The table lists defect formation energy, maximum shift of a host atom and outward shift of the neighbours for 11 point defects in crystals that contain molybdenum. All values were obtained from rev-vdW-DF2 calculations in VASP.

```
crystal	crystal structure	defect	defect formation energy (eV)	max. shift of a host atom (Å)	mean outward shift of neighbours (Å)
WMo3Se8	P-6m2	Mo-on-Se antisite (site 1 of 4), cell of 36 atoms	4.847	0.15	-0.15
MoTeS	P3m1	Mo-on-Te antisite (site 2 of 4), cell of 36 atoms	3.498	0.16	-0.15
Mo2TeS3	P3m1	Mo-on-S antisite (site 1 of 6), cell of 36 atoms	5.367	0.10	-0.06
MoSe2	P6_3/mmc	Se vacancy, +3.6% biaxial strain in the (0001) plane, cell of 23 atoms	2.381	0.04	-0.03
NbW2MoSe8	Pmm2	Mo-on-Se antisite (next to 1 Nb and 2 W), cell of 24 atoms	3.667	0.25	-0.02
WMoTe4	P-6m2	Mo-on-W antisite, −1.5% biaxial strain in the (0001) plane, cell of 24 atoms	-0.624	0.01	0.00
CrMoSe2S2	P3m1	Cr vacancy, cell of 23 atoms	4.070	0.20	0.01
TaMoS4	P-6m2	Ta-on-Mo antisite, cell of 24 atoms	-0.543	0.03	0.03
WMoSe2S2	P-6m2	S-on-W antisite, cell of 24 atoms	5.249	0.07	0.04
TiMoTe3Se	P3m1	Ti vacancy, cell of 23 atoms	3.459	0.25	0.07
WMoTe3Se	P3m1	Se-on-Mo antisite, cell of 24 atoms	4.004	0.24	0.17
```

Within this table, maximum shift of a host atom gives little indication of outward shift of the neighbours. Only neutral defects are treated, and each energy refers to exchange of atoms with the pure elements.